## Crystals that contain palladium, calculated mean nearest-neighbour distances

Unnamed-code calculations with HSE12 gave the mean nearest-neighbour distances of the 9 crystals that contain palladium tabulated below. Unlike the other columns, the mean atomic mass comes from the formula alone.

```
crystal	structure	mean atomic mass (u)	mean nearest-neighbour distance (Å)
InCuPd2	I4/mmm	98	2.736
InAuPd	half-Heusler	139	2.732
CoPd8	I4/mmm	101	2.716
TiPd	Pmma	77	2.714
AlPd7	I4/mmm	96	2.710
AuPd2	fluorite	137	2.662
Al2CoPd6	Cm	83	2.543
Al5CoPd3	Imm2	57	2.486
Al4CoPd4	Cm	66	2.483
```

- Where the mean nearest-neighbour distance is larger, the mean atomic mass is mostly higher as well.
- The tendency fails for InCuPd2 compared with AuPd2: mean nearest-neighbour distance 2.736 Å against 2.662 Å, yet mean atomic mass 98 u against 137 u, so its mean atomic mass is lower despite its larger mean nearest-neighbour distance.
- For InCuPd2 the mean nearest-neighbour distance is 2.736 Å and the mean atomic mass is 98 u. For InAuPd they are 2.732 Å and 139 u, so only the mean atomic mass differs clearly.